We calculated the formation energy and maximum zone-centre phonon frequency without LO shift of 17 crystals that contain hafnium with PET-OMat-S, using UPET. The results are listed below.

\begin{tabular}{lrr}
\hline
crystal & formation energy (eV/atom) & max. phonon at Γ, no LO shift (cm⁻¹) \\
\hline
Hf2Pd (I4/mmm) & -0.526 & 163 \\
Ca2Hf2SnCl5 (Immm) & -1.450 & 226 \\
Hf2SiGeS2 (P-4m2) & -1.095 & 317 \\
ZrHf2TiSi4 (Pmm2) & -0.495 & 359 \\
HfPd6Si3Ge3 (P-6m2) & -0.340 & 367 \\
ZrHfN (Cmmm) & -1.302 & 502 \\
HfNbN (P4/nmm) & -1.159 & 525 \\
Zr2Hf2CN3 (P-6m2) & -1.223 & 530 \\
YHfN2 (P4/mmm) & -1.756 & 534 \\
ZrHfVN3 (P3m1) & -1.524 & 535 \\
Hf3TiN2 (Amm2) & -1.294 & 547 \\
HfTi3AlN3 (P-3m1) & -1.453 & 561 \\
HfPbSbN (P3m1) & -0.523 & 602 \\
HfNbAlN3 (P3m1) & -1.275 & 652 \\
HfTiNb2C4 (R3m) & -0.743 & 674 \\
Hf3Si3N8 (C2) & -1.249 & 930 \\
CaHfH6 (R-3m) & -0.307 & 1370 \\
\hline
\end{tabular}

The maximum zone-centre phonon frequency without LO shift does not follow the formation energy in any clear way here. The maximum zone-centre phonon frequency without LO shift is highest for CaHfH6, at 1370 cm⁻¹, and lowest for Hf2Pd, at 163 cm⁻¹.

The calculations do not tell us if every crystal here can be made. Some of them have not been made and exist only on paper.